# Table of density and mean nearest-neighbour distance for crystals of two elements

The table lists the density and mean nearest-neighbour distance of 16 crystals of two elements, calculated with CHGNet 0.3.0 in the chgnet package.

```
crystal	structure	density (g/cm³)	mean nearest-neighbour distance (Å)
VSi2	P6_422	4.66	2.50
SrAl4	I4/mmm	2.91	2.80
Ni3Ru	Pmmn	9.99	2.51
YFe2	cubic Laves	6.89	2.72
TiAl4	Immm	3.21	2.75
GaAs	NiAs type	5.91	2.74
ZnSe	zinc blende	5.06	2.49
TiC	P6_3mc	4.14	2.06
ZnS	P6_3mc	4.00	2.36
GaBi	zinc blende	6.97	2.78
FeGe	P6/mmm	7.40	2.46
NdS	rock salt	6.15	2.88
BeSe	zinc blende	4.23	2.24
TaN	NiAs type	15.09	2.21
CO2	Pccn	2.95	1.38
ScP	rock salt	3.32	2.67
```

Of all entries, TaN has the highest density (15.09 g/cm³) and SrAl4 the lowest (2.91 g/cm³). The mean nearest-neighbour distance does not follow the density in any clear way here. SrAl4 and CO2 have nearly the same density, 2.91 g/cm³ and 2.95 g/cm³, but clearly different mean nearest-neighbour distances, 2.80 Å and 1.38 Å.